# A table of formation energy and density of states near the Fermi level for crystals that contain bismuth

Here are the formation energy and density of states near the Fermi level I calculated for 16 crystals that contain bismuth, using PBEsol as implemented in VASP 6.6.1. Unlike the other columns, the mean atomic mass was not calculated but simply taken from the formula.

```
crystal	structure	formation energy (eV/atom)	mean atomic mass (u)	DOS within 0.2 eV of the Fermi level (states/eV per atom)
TiCoBi2O6	Fm-3m	-1.6099	62	0.35
BiSbS4	P-6m2	0.0617	76	0.62
SrNi2BiP	I4mm	-0.5530	89	0.78
GaIn2BiP2	P3m1	-0.1043	95	0.05
LiGa3In3Bi	P4mm	-0.0407	96	0.41
AlIn3BiAs3	R3m	-0.1076	101	0.10
InNi3PdBi	P3m1	-0.0680	101	0.64
CoPdBiAs	Pmm2	-0.1182	112	0.73
SrFeSnBi	I4/mmm	-0.1542	118	1.07
CuBiTe2	R-3m	-0.0568	132	0.36
Au4SiPbBi2P2	Amm2	0.2759	150	0.36
PdPtBiSb	P3m1	-0.3624	158	0.53
SrZrPt2Bi2	R3m	-0.7723	164	0.15
Ag3Au3Bi2	Pmm2	0.1461	167	0.35
InTlBi2	P3m1	0.1681	184	0.12
Pb5Bi	R32	-0.0087	207	0.50
```

SrFeSnBi comes out with the highest density of states near the Fermi level in the table (1.07 states/eV per atom), and GaIn2BiP2 with the lowest density of states near the Fermi level (0.05 states/eV per atom). The formation energy and the density of states near the Fermi level do not seem to be connected in any obvious way here.